### On the surface energy and mean nearest-neighbour distance of films that contain silicon

Each of the 11 films that contain silicon in the table has been treated with r2SCAN in VASP, and the surface energy and mean nearest-neighbour distance given there are the results of these calculations.

```
crystal        crystal structure    film  surface energy (J/m²)  mean nearest-neighbour distance (Å)
Ca2Si(111)          antifluorite  16.6 Å                   0.55                               3.0979
SrAuSi3(100)                I4mm   8.8 Å                   0.75                               2.6019
NiPdSi2(110)                Pmm2  11.4 Å                   0.84                               2.3474
SiGeO4(001)                 P2/c   4.7 Å                   0.90                               1.6329
PdPtSiGe(100)             Pmn2_1   5.4 Å                   1.37                               2.4082
Si3C(110)                   Imm2  16.1 Å                   1.55                               1.8951
NiSi(010)                   Pmmn  14.6 Å                   1.77                               2.3089
CrSi2(0001)               P6_222  12.6 Å                   1.99                               2.4041
YRh2Si2(100)              I4/mmm   6.0 Å                   2.08                               2.4889
Ru2SiGe(001)                P2_1  14.3 Å                   2.32                               2.4011
RuMoSi(110)         half-Heusler  10.2 Å                   2.63                               2.4409
```

Ordering the crystals by mean nearest-neighbour distance does not bring any clear order into their values of surface energy. Similar as they are in mean nearest-neighbour distance (2.3474 Å for NiPdSi2(110), 2.3089 Å for NiSi(010)), these two crystals are far apart in surface energy (0.84 J/m² and 1.77 J/m²).